**Crystals that contain germanium compared by elastic constant C11 and formation energy**

Using SevenNet-0 in SevenNet, elastic constant C11 and formation energy were calculated for 11 crystals that contain germanium, and the table gives the results.

```
crystal               C11 (GPa)  formation energy (eV/atom)
Co4GeP (P-6m2)             20.5                      -0.218
SrCa6Ge (P4/mmm)           20.6                      -0.116
CsKGeH6O6 (R3)             34.9                      -1.363
Sr2ZrGeS6 (P-3m1)          66.5                      -1.307
La4InGe4Sn (P4/m)          69.7                      -0.830
Mg2Ge (antifluorite)       76.4                      -0.279
SiGe (wurtzite)           117.0                      -0.004
Ni6Si2Ge (P-62m)          244.2                      -0.454
Nb2GeO6 (P-3m1)           271.9                      -2.071
NbGe (rock salt)          283.7                      -0.246
HfGe5N8 (F-43m)           294.3                      -0.220
```

Of the crystals in the table, SiGe has the highest formation energy, -0.004 eV/atom, and Nb2GeO6 the lowest formation energy, -2.071 eV/atom. In this table the formation energy and the elastic constant C11 show no clear relation. The formation energy hardly separates Co4GeP (-0.218 eV/atom) from HfGe5N8 (-0.220 eV/atom). Their elastic constant C11, however, does: 20.5 GPa for Co4GeP and 294.3 GPa for HfGe5N8.